VASP 6.6.1 calculations with PBEsol gave the transverse speed of sound, effective electron mass and Grüneisen parameter of the 6 crystals of space group R-3 in the table.

```
crystal    transverse speed of sound (km/s)  electron mass (mₑ)  Grüneisen parameter at 300 K
CaSnB2O6                                3.8                0.69                         0.789
CaMgSi2O6                               4.9                0.54                         1.042
KSbO3                                   2.8                0.44                         1.082
NaSbO3                                  2.8                0.39                         1.143
MgSiS3                                  4.0                0.49                         1.232
MgGeS3                                  3.1                0.47                         1.271
```

Sorting by transverse speed of sound roughly sorts by effective electron mass as well, with larger effective electron masses mostly among crystals of higher transverse speed of sound. Not every pair fits. Although the transverse speed of sound of CaMgSi2O6 is higher than that of CaSnB2O6 (4.9 km/s, 3.8 km/s), its effective electron mass, 0.54 mₑ, is smaller than the 0.69 mₑ of CaSnB2O6.